Computed minimum direct gaps of crystals of three elements

PySCF 2.15.1 calculations with PBE give the minimum direct gaps of the 8 crystals of three elements listed here. The calculations use structures previously relaxed with PBE+D3(BJ). Mean atomic masses are taken from the formulas rather than computed.

| crystal | structure | minimum direct gap (eV) | mean atomic mass (u) |
|---|---|---|---|
| CaPb3I8 | P-3m1 | 2.78 | 139.74 |
| NbBiI8 | C2/m | 0.37 | 131.71 |
| WMo2S6 | Cm | 0.96 | 63.12 |
| WMoSe4 | Pmma | 1.08 | 99.28 |
| NbBiBr8 | C2/m | 0.42 | 94.11 |
| WMoS4 | Pm | 1.63 | 68.01 |
| ZrHfS4 | P2/m | 0.91 | 66.33 |
| WMo3S8 | Pmm2 | 1.46 | 60.68 |

Among these crystals, CaPb3I8 shows the largest minimum direct gap and NbBiI8 the smallest, with 2.78 eV and 0.37 eV. No clear trend links the mean atomic mass to the minimum direct gap for these crystals.